**Net spin moment per atom and lattice parameter a of crystals of space group P-6m2 from calculation**

The net spin moment per atom and lattice parameter a in this table belong to 11 crystals of space group P-6m2 and result from calculations with rVV10 in VASP 6.6.1.

<table>
<tr><th>crystal</th><th>net moment per atom (μB)</th><th>a (Å)</th></tr>
<tr><td>ReMoTe4</td><td>0.079</td><td>3.672</td></tr>
<tr><td>NbFeTe2Se2</td><td>0.280</td><td>3.586</td></tr>
<tr><td>RuPBr</td><td>0.628</td><td>3.556</td></tr>
<tr><td>TaFeTe2Se2</td><td>0.293</td><td>3.552</td></tr>
<tr><td>TiTeS</td><td>0.027</td><td>3.521</td></tr>
<tr><td>ZrVTe2S2</td><td>0.100</td><td>3.401</td></tr>
<tr><td>ReMoSe4</td><td>0.104</td><td>3.392</td></tr>
<tr><td>NbFeS4</td><td>0.282</td><td>3.303</td></tr>
<tr><td>NbVS4</td><td>0.192</td><td>3.300</td></tr>
<tr><td>NbVMo2S8</td><td>0.083</td><td>3.256</td></tr>
<tr><td>ReMoS4</td><td>0.096</td><td>3.244</td></tr>
</table>

If you sort by lattice parameter a, the net spin moments per atom come out with no clear pattern.